# Mean nearest-neighbour distance, transverse speed of sound and band gap across a set of crystals that contain sulfur

Using SIESTA 5.4.2 with AM05, the mean nearest-neighbour distance, transverse speed of sound and band gap were calculated for 8 crystals that contain sulfur. The table below shows what came out.

| crystal | structure | mean nearest-neighbour distance (Å) | transverse speed of sound (km/s) | band gap (eV) |
|---|---|---|---|---|
| Mg3PbSe2S2 | Cmmm | 2.7071 | 2.75 | 1.25 |
| Hg2SeS | P-4m2 | 2.6105 | 1.20 | 0.00 |
| Cd3SeS2 | Imm2 | 2.5375 | 1.82 | 1.00 |
| Mg3HgSe2S2 | Cmm2 | 2.5122 | 1.90 | 1.72 |
| Mg2SeS | P-4m2 | 2.5109 | 2.66 | 2.90 |
| ZrSF2 | P4/mmm | 2.1753 | 3.56 | 1.12 |
| HfSF2 | P4/mmm | 2.1489 | 3.13 | 1.45 |
| TiSF2 | P4/mmm | 2.0398 | 4.29 | 0.15 |

Comparing any two crystals in the table, the one with the higher transverse speed of sound will usually have the smaller mean nearest-neighbour distance. This is a general pattern rather than a rule without exceptions. We can see an exception when we compare Mg3PbSe2S2 with Cd3SeS2. Mg3PbSe2S2 has the higher transverse speed of sound (2.75 km/s against 1.82 km/s), and yet its mean nearest-neighbour distance of 2.7071 Å is larger than the 2.5375 Å of Cd3SeS2. Consider the series TiSF2 4.29 km/s, ZrSF2 3.56 km/s, HfSF2 3.13 km/s. Only one element changes here, each time to the next one down the same group, and the transverse speed of sound goes down at each step.